Band gaps of crystals that contain tellurium

For 6 crystals that contain tellurium we calculated the band gaps with HSE06@PBE in GPAW 26.7.0, and the results are gathered in the table below. Before these calculations, all structures were relaxed with PBE+D3(BJ). While the other values are calculated, the mean atomic mass is read off from the composition given by the formula.

| crystal | structure | mean atomic mass (u) | band gap (eV) |
|---|---|---|---|
| TeO3 | C2/m | 43.90 | 3.6 |
| Al8Te3Se3S2 | Pm | 56.23 | 1.6 |
| Ga6TeSe2S3 | Cm | 66.67 | 1.7 |
| Ga6TeSe3S2 | P321 | 70.58 | 1.8 |
| Ga6In2TeSe7 | P3m1 | 83.02 | 1.0 |
| ZnPbTe2 | P-6m2 | 131.94 | 0.7 |

There is a general tendency for the mean atomic mass to be lower in crystals whose band gap is larger, with some exceptions. One exception to this is Ga6TeSe3S2, which has a larger band gap than Al8Te3Se3S2 (1.8 eV against 1.6 eV), yet its mean atomic mass of 70.58 u is higher than the 56.23 u of Al8Te3Se3S2.

Calculations of this kind do not tell us whether all of these crystals can actually be made, and some of them exist only on paper.